Below are 9 crystals of space group Pca2_1 with their maximum zone-centre phonon frequency without LO shift and lattice parameter c. All values were calculated with PBEsol using the unnamed code.

| crystal | max. phonon at Γ, no LO shift (cm⁻¹) | c (Å) |
|---|---|---|
| HfSe2 | 235.1 | 6.39 |
| PdSnS | 314.4 | 6.09 |
| ZrS2 | 376.9 | 6.08 |
| HfS2 | 380.5 | 6.08 |
| NiAsP | 382.1 | 5.55 |
| TiS2 | 406.6 | 5.77 |
| ZrO2 | 711.1 | 5.07 |
| HfO2 | 725.5 | 5.04 |
| ZnAlNO | 742.1 | 5.10 |

The lattice parameter c and the maximum zone-centre phonon frequency without LO shift broadly run in opposite directions: crystals with a larger lattice parameter c generally have a lower maximum zone-centre phonon frequency without LO shift. Compare TiS2 with NiAsP: the lattice parameter c is 5.77 Å against 5.55 Å, so larger for TiS2, while the maximum zone-centre phonon frequency without LO shift of TiS2 is higher, 406.6 cm⁻¹ against 382.1 cm⁻¹.